Below are the electron affinity, ionisation energy and minimum direct gap of 9 films with (110) faces. All values were calculated with PBE+D3(BJ) using SIESTA.

| crystal | crystal structure | film | electron affinity (eV) | ionisation energy (eV) | minimum direct gap (eV) |
|---|---|---|---|---|---|
| Rb2KCl3(110) | – | 8 Å, Rb at the surface | 0.3 | 5.0 | 4.7 |
| KCl(110) | – | 8 Å, K at the surface | 0.7 | 5.3 | 4.5 |
| Li2O(110) | antifluorite | 4.9 Å | 1.5 | 4.7 | 3.4 |
| Ba2AgSb(110) | Heusler | 8.9 Å | 2.2 | 2.4 | 0.3 |
| KNa2Cl3(110) | – | 8 Å, Na at the surface | 2.3 | 5.8 | 3.5 |
| CaGeN2(110) | I-42d | 5.7 Å | 2.5 | 4.1 | 1.7 |
| SnC(110) | zinc blende | 8.9 Å, H-capped | 2.7 | 4.5 | 1.9 |
| InP(110) | zinc blende | 10.4 Å | 3.9 | 5.0 | 1.2 |
| AlP(110) | zinc blende | 9.7 Å | 4.6 | 5.6 | 1.3 |

On the whole, the minimum direct gap goes down as the electron affinity goes up, although some crystals may not fit the trend. A case that breaks the pattern is SnC(110) next to Ba2AgSb(110). Its electron affinity is larger, 2.7 eV compared with 2.2 eV, and still its minimum direct gap is larger, 1.9 eV compared with 0.3 eV. The electron affinity is largest for AlP(110) and smallest for Rb2KCl3(110), with values of 4.6 eV and 0.3 eV.